**Calculated values of mean nearest-neighbour distance and formation energy across crystals of space group R3m**

Using PBEsol as implemented in VASP, we computed the mean nearest-neighbour distance and formation energy of 14 crystals of space group R3m. The table below summarizes these values.

| crystal | mean nearest-neighbour distance (Å) | formation energy (eV/atom) |
|---|---|---|
| Li3NbTe3S | 2.454 | -0.739 |
| GeSnPb12 | 2.917 | 0.302 |
| Li3AgPCl | 2.358 | -0.699 |
| SrZrNi2Sb2 | 2.600 | -0.707 |
| Ga2In5N7 | 2.061 | -0.131 |
| Y2Al2Ga3N7 | 2.158 | -0.848 |
| V6Bi3Sb | 2.671 | 0.059 |
| Rb2K2ZnP2 | 2.856 | -0.360 |
| YInB2N4 | 1.911 | 0.210 |
| ZnHg4S5 | 2.473 | -0.279 |
| InAgSe2 | 2.576 | -0.306 |
| SnPbTeSe | 3.047 | -0.405 |
| Hf2Ta3V2C7 | 2.182 | -0.714 |
| Bi3Sb5 | 2.961 | 0.001 |

The data give no clear sign that the formation energy depends on the mean nearest-neighbour distance in this set. The values of the mean nearest-neighbour distance span from 1.911 Å, found for YInB2N4, to 3.047 Å, found for SnPbTeSe.